## Table of longitudinal speed of sound, mean nearest-neighbour distance and Debye temperature for crystals that contain silicon

In the table I have put together the longitudinal speed of sound, mean nearest-neighbour distance and Debye temperature of 14 crystals that contain silicon. I calculated every value myself in UPET at the PET-OMAD-S level.

| crystal | structure | longitudinal speed of sound (km/s) | mean nearest-neighbour distance (Å) | elastic Debye temperature (K) |
|---|---|---|---|---|
| Pt6SiGe2 | P-6 | 3.888 | 2.458 | 196.9 |
| LaYPt4Si4 | Cmmm | 4.212 | 2.574 | 223.5 |
| Si2GeSn3 | I-4m2 | 4.263 | 2.562 | 250.7 |
| Zn2Si | antifluorite | 4.275 | 2.518 | 175.1 |
| BaSiF6 | R-3m | 4.545 | 1.842 | 344.1 |
| Ti3TaSi2Ge2 | Pmmm | 5.265 | 2.590 | 339.3 |
| Ta3SiC2 | P6_3/mmc | 5.411 | 2.268 | 412.7 |
| SrAl2Si2 | P-3m1 | 5.933 | 2.643 | 405.1 |
| ZrWSi3Ge | Amm2 | 6.052 | 2.698 | 469.6 |
| ZrHfCo4Si4 | Cmmm | 6.433 | 2.345 | 513.4 |
| Si7Sn | P-43m | 6.660 | 2.393 | 439.6 |
| NbSiC2 | P3m1 | 7.609 | 1.964 | 540.6 |
| FeSi | P2_13 | 7.666 | 2.256 | 664.8 |
| Si3SnO8 | Immm | 9.371 | 1.803 | 858.0 |

When I compared the longitudinal speed of sound with the Debye temperature, a higher longitudinal speed of sound was most of the time linked to a higher Debye temperature. For Zn2Si and LaYPt4Si4, the relation is reversed. The longitudinal speed of sound of Zn2Si is higher (4.275 km/s against 4.212 km/s), but its Debye temperature is lower (175.1 K against 223.5 K). Of all the crystals in the table, Si3SnO8 has the highest Debye temperature (858.0 K) and Zn2Si the lowest (175.1 K).